### Calculated band gap, electron affinity and surface energy for films that contain indium

The table below lists the band gap, electron affinity and surface energy of 18 films that contain indium, all calculated with LDA in GPAW.

```
crystal          crystal structure    film  band gap (eV)  electron affinity (eV)  surface energy (J/m²)
Sc2AlIn3N6(010)               C2/m   9.5 Å            0.6                    3.69                    2.1
AlInO3(11-20)                  R3c   5.1 Å            1.7                    5.01                    1.5
In2O3(0001)                   R-3c   9.6 Å            1.5                    5.23                    1.4
InHO2(100)                  Pmn2_1   6.5 Å            1.9                    5.16                    1.4
Sc2InN3(110)                I4/mmm   4.5 Å            1.1                    3.18                    1.2
InCuO2(11-20)             P6_3/mmc   4.9 Å            0.3                    4.58                    1.1
GaIn2AsP2(010)                Imm2  12.2 Å            0.9                    4.17                    0.9
AlIn3As4(010)                   Cm   6.3 Å            0.3                    4.92                    0.7
InAs(110)              zinc blende   6.4 Å            0.3                    4.81                    0.7
Al2InSb2As(100)              I-4m2   8.6 Å            0.6                    4.32                    0.7
Al5InSb6(10-10)               P31m  19.6 Å            0.8                    4.14                    0.6
InAlSb2(11-20)                 R3m   8.9 Å            0.7                    4.22                    0.6
Ga2InSb3(100)                I-4m2   4.4 Å            0.7                    4.24                    0.5
InTlTe2(101)                I4/mcm  10.7 Å            0.4                    4.38                    0.5
In2S3(11-20)                   R-3   9.7 Å            1.1                    5.57                    0.5
AlInSbAs(11-20)               P3m1   8.5 Å            1.0                    4.16                    0.5
GaInBiAs(11-20)               P3m1   4.3 Å            1.3                    3.81                    0.4
InAgAsI(11-20)                 R3m   4.3 Å            1.7                    3.76                    0.4
```

Sorting the crystals by band gap does not bring any order into the surface energy. If we take only the 4 crystals that contain oxygen, we find a mean band gap of 1.3 eV, compared with 0.8 eV for all others.